Listed below are the calculated change in volume per atom and distance to the site's neighbours of 11 tungsten-doped crystals that contain oxygen. All values come from CHGNet 0.3.0 calculations carried out in the chgnet package.

| crystal | crystal structure | defect | change in volume (%) | mean distance to neighbours (Å) |
|---|---|---|---|---|
| Zn2SnO4 | Imma | W-doped, cell of 28 atoms | 0.14 | 2.1048 |
| LiTaO3 | R3c | W-doped, cell of 40 atoms | -0.38 | 2.0102 |
| SrTiO3 | cubic perovskite | W-doped, cell of 40 atoms | 1.40 | 2.0062 |
| TaNbO5 | Immm | W-doped, cell of 28 atoms | -0.21 | 1.9971 |
| Nb2O5 | C2/c | W-doped, cell of 28 atoms | -1.16 | 1.9729 |
| TiTa2NiO8 | Imm2 | W-doped, cell of 36 atoms | -0.01 | 1.9600 |
| Li2TaNbO6 | R-3 | W-doped, cell of 40 atoms | -0.71 | 1.9578 |
| LuTaO4 | C2/c | W-doped, cell of 24 atoms | 0.36 | 1.9514 |
| YNbO4 | P2/c | W-doped, cell of 24 atoms | -0.05 | 1.9500 |
| Ba3SrNb2O9 | P-3m1 | W-doped, cell of 30 atoms | -1.38 | 1.9150 |
| LaVO4 | P2_1/c | W-doped, cell of 24 atoms | 1.50 | 1.8578 |

The largest change in volume per atom in the table belongs to W-doped LaVO4, at 1.50 %, and the smallest to W-doped Ba3SrNb2O9, at -1.38 %. There is no clear tendency linking the distance to the site's neighbours to the change in volume per atom here.